### Work function and density of states near the Fermi level of films with (100) faces

Below are 10 films with (100) faces with their work function and density of states near the Fermi level. The values come from calculations with RPBE, run in SIESTA. All structures had been relaxed with PBEsol first. That is a different method from the one used here.

| crystal | crystal structure | film | work function (eV) | DOS within 0.2 eV of the Fermi level (states/eV per atom) |
|---|---|---|---|---|
| NiSi(100) | Pnma | 10.2 Å | 4.61 | 0.432 |
| HfCoNiSi2(100) | I-4m2 | 5.5 Å | 4.24 | 0.978 |
| WMoSi4(100) | C2/m | 15.6 Å | 4.35 | 0.274 |
| Mn2FeSn(100) | Ama2 | 6.3 Å | 4.02 | 0.928 |
| PtSi(100) | Pnma | 11.2 Å | 4.80 | 0.277 |
| VO2(100) | rutile | 6.8 Å | 5.50 | 0.379 |
| In2SbP(100) | – | 12 Å, P at the surface | 4.17 | 0.530 |
| Mn2Fe2Co(100) | C2/m | 11.5 Å | 3.51 | 1.138 |
| TaAl3(100) | I4/mmm | 15.3 Å | 3.99 | 0.325 |
| Ti2Mo3(100) | C2/m | 12.7 Å | 2.69 | 1.143 |

The density of states near the Fermi level and the work function tend to move in opposite directions. A higher density of states near the Fermi level mostly goes with a smaller work function. One exception is HfCoNiSi2(100). It has a higher density of states near the Fermi level than TaAl3(100) (0.978 states/eV per atom against 0.325 states/eV per atom), but a larger work function (4.24 eV against 3.99 eV).

VO2(100) and WMoSi4(100) are another exception. VO2(100) has the higher density of states near the Fermi level (0.379 states/eV per atom against 0.274 states/eV per atom), but its work function is larger: 5.50 eV against 4.35 eV. The density of states near the Fermi level is highest for Ti2Mo3(100) (1.143 states/eV per atom) and lowest for WMoSi4(100) (0.274 states/eV per atom).